We start with 7 crystals of space group P-3m1 that contain silicon. Their density of states near the Fermi level, mean nearest-neighbour distance and density were calculated with PBE in VASP, and the table shows the results. Unlike the other columns, the mean atomic mass needs no calculation of this kind, since it is fixed by the formula.

```
crystal     mean atomic mass (u)  DOS within 0.2 eV of the Fermi level (states/eV per atom)  mean nearest-neighbour distance (Å)  density (g/cm³)
Ni3RuSi2                   55.55                                                       0.59                                 2.37            7.985
MgAu2SiO4                  63.79                                                       0.68                                 1.97            7.564
Ni2PtSi6                   53.44                                                       0.31                                 2.36            6.123
Mg2ZrHfSi2                 62.42                                                       0.65                                 2.73            5.750
Ni2RuSi6                   43.00                                                       0.25                                 2.37            5.106
YAl2Si2                    39.81                                                       0.33                                 2.60            3.282
Si3C                       24.07                                                       0.18                                 2.03            2.691
```

The density of states near the Fermi level is highest for MgAu2SiO4 (0.68 states/eV per atom) and lowest for Si3C (0.18 states/eV per atom). If you sort the table by density of states near the Fermi level, you will find that a higher density of states near the Fermi level generally means a higher mean atomic mass. YAl2Si2 and Ni2PtSi6 are an example that does not fit. Although the density of states near the Fermi level of YAl2Si2 is higher (0.33 states/eV per atom, versus 0.31 states/eV per atom for Ni2PtSi6), its mean atomic mass is lower (39.81 u, versus 53.44 u).